Worked example: band gap and electron affinity of films that contain aluminium

This exercise uses 11 films that contain aluminium. Their band gap and electron affinity come from calculations with PBE in Quantum ESPRESSO 7.5.

| crystal | crystal structure | film | band gap (eV) | electron affinity (eV) |
|---|---|---|---|---|
| AlIn2Cu3O6(010) | C2/m | 4.8 Å | 0.3 | 4.0 |
| AlBAs2(11-20) | R3m | 9.3 Å | 0.4 | 4.5 |
| Al3GaSb2P2(11-20) | R3m | 10.4 Å | 0.6 | 4.3 |
| Al3In2N5(11-20) | – | 8 Å, In at the surface | 1.0 | 4.0 |
| Al2GaP3(010) | Cc | 11.7 Å | 1.2 | 4.4 |
| Al3GaIn2N6(10-10) | P31m | 9.9 Å | 1.3 | 3.9 |
| AlGa2InAs4(11-20) | R3m | 4.1 Å | 1.7 | 3.6 |
| YAlGaN3(100) | P2_1 | 15.3 Å | 2.0 | 1.8 |
| Al4GaAsP4(010) | Cm | 3.9 Å | 2.1 | 3.7 |
| AlBN2(11-20) | P3m1 | 8.6 Å | 2.7 | 2.4 |
| ScAl3O6(10-10) | P-3m1 | 8.2 Å | 3.1 | 3.1 |

Crystals with a larger band gap mostly have a smaller electron affinity. The trend has exceptions. One is Al2GaP3(010). Its band gap is 1.2 eV, above the 0.3 eV of AlIn2Cu3O6(010). But its electron affinity, 4.4 eV, is larger than the 4.0 eV of AlIn2Cu3O6(010). Of all the crystals, ScAl3O6(10-10) has the largest band gap. It is 3.1 eV. At the other end stands AlIn2Cu3O6(010), with 0.3 eV.